Listed are 7 films with (11-20) faces with their mean nearest-neighbour distance, band gap and surface energy, all calculated with r2SCAN as implemented in VASP.

```
crystal         crystal structure   film  mean nearest-neighbour distance (Å)  band gap (eV)  surface energy (J/m²)
Zr2HfS6(11-20)              P-3m1  4.7 Å                               2.4813          0.628                  -0.06
Cu2AsCl(11-20)               P3m1  8.3 Å                               2.2477          0.000                   0.16
ZnCuTe2(11-20)               P3m1  4.1 Å                               2.4779          0.000                   0.34
InAlSb2(11-20)                R3m  4.5 Å                               2.6727          1.517                   0.44
Ca2N(11-20)                  R-3m  3.6 Å                               2.1999          0.000                   0.70
CuRhO2(11-20)                R-3m  6.1 Å                               1.8654          0.265                   1.48
Zr(11-20)                     hcp  4.8 Å                               3.0212          0.000                   1.75
```

The surface energies span -0.06 J/m² (Zr2HfS6(11-20)) to 1.75 J/m² (Zr(11-20)). No clear link between surface energy and band gap appears among these crystals.